## Point defects in crystals that contain nickel: outward shift of the neighbours and defect formation energy

The table below lists the outward shift of the neighbours and defect formation energy of 15 point defects in crystals that contain nickel, all calculated with PET-OMat-S in UPET.

| crystal | crystal structure | defect | mean outward shift of neighbours (Å) | defect formation energy (eV) |
|---|---|---|---|---|
| NiSi2 | I4/mmm | Ni-on-Si antisite, −0.75% biaxial strain in the (001) plane, cell of 24 atoms | 0.101 | -0.95 |
| Al4Ni2AgRu | R-3m | Ru-on-Ni antisite, cell of 32 atoms | 0.006 | -0.20 |
| Fe8Co3Ni | Pm-3m | Ni-on-Co antisite, cell of 24 atoms | 0.025 | -0.10 |
| TiNiSi2 | Pmmn | Ti-on-Ni antisite, cell of 32 atoms | 0.052 | 0.62 |
| MnInNi2 | Heusler | Mn-on-Ni antisite, cell of 32 atoms | 0.049 | 0.97 |
| Ni2Si3 | P6_3/mmc | Ni vacancy, cell of 39 atoms | -0.053 | 1.10 |
| SrGa2NiPt | P4/nmm | Ga vacancy (4-fold site), cell of 29 atoms | 0.066 | 1.50 |
| AlNi6Bi | P4/mmm | Bi vacancy, cell of 31 atoms | -0.122 | 1.71 |
| FeNi | Fmmm | Ni vacancy (next to 6 Fe and 6 Ni), cell of 31 atoms | -0.033 | 1.76 |
| Fe3Ni2 | C2/m | Ni vacancy, cell of 29 atoms | -0.027 | 1.81 |
| Ni2SbAs | P-6m2 | As-on-Ni antisite, cell of 32 atoms | 0.135 | 1.81 |
| MnFeNi | P3m1 | Ni vacancy, cell of 26 atoms | -0.017 | 1.90 |
| Co3NiSi8 | Pmmm | Si vacancy (next to 4 Co), cell of 23 atoms | -0.134 | 2.03 |
| CoNi2Si6 | Immm | Si-on-Ni antisite, cell of 36 atoms | 0.114 | 3.39 |
| MnNiSb | half-Heusler | Sb vacancy, cell of 23 atoms | 0.035 | 3.69 |

In the outward shift of the neighbours column the two ends are the As-on-Ni antisite in Ni2SbAs and the Si vacancy in Co3NiSi8: the As-on-Ni antisite in Ni2SbAs has the largest outward shift of the neighbours with 0.135 Å, and the Si vacancy in Co3NiSi8 the smallest outward shift of the neighbours with -0.134 Å. Knowing the outward shift of the neighbours of a crystal in this table tells you little about its defect formation energy.